This table collects 12 crystals that contain molybdenum together with their maximum zone-centre phonon frequency without LO shift and density. The values come from calculations with PET-MAD-S 1.6, run in UPET. Unlike the other columns, the mean atomic mass is not calculated from the crystal structure but from the formula alone.

| crystal | structure | mean atomic mass (u) | max. phonon at Γ, no LO shift (cm⁻¹) | density (g/cm³) |
|---|---|---|---|---|
| Nb2Mo2CO3 | P3m1 | 55 | 688.59 | 8.501 |
| MoSb | WC type | 109 | 249.66 | 9.198 |
| ZrMo3N4 | P2/m | 54 | 569.51 | 8.550 |
| W2MoN3 | P-6m2 | 84 | 482.92 | 13.838 |
| HfMoO5 | Cm | 51 | 898.94 | 5.854 |
| Nb2W2Mo | C2/m | 130 | 206.05 | 12.922 |
| Zr4Mo2CN | P-3m1 | 73 | 553.41 | 7.423 |
| NbMo3N4 | P-6m2 | 55 | 620.84 | 8.857 |
| HfPt8Mo | P-1 | 184 | 171.72 | 19.424 |
| TaWMoAs3 | Amm2 | 114 | 274.97 | 11.447 |
| VMoS5 | I4mm | 44 | 465.25 | 2.418 |
| MoAs | I4_1md | 85 | 269.48 | 8.739 |

- Crystals with a higher mean atomic mass mostly have a lower maximum zone-centre phonon frequency without LO shift.
- Here is one case that does not fit: the mean atomic mass is 55 u for Nb2Mo2CO3 and 44 u for VMoS5, while the maximum zone-centre phonon frequency without LO shift is 688.59 cm⁻¹ for Nb2Mo2CO3 and 465.25 cm⁻¹ for VMoS5, so Nb2Mo2CO3 has the higher maximum zone-centre phonon frequency without LO shift of the two.
- The maximum zone-centre phonon frequency without LO shift runs from 171.72 cm⁻¹ for HfPt8Mo up to 898.94 cm⁻¹ for HfMoO5.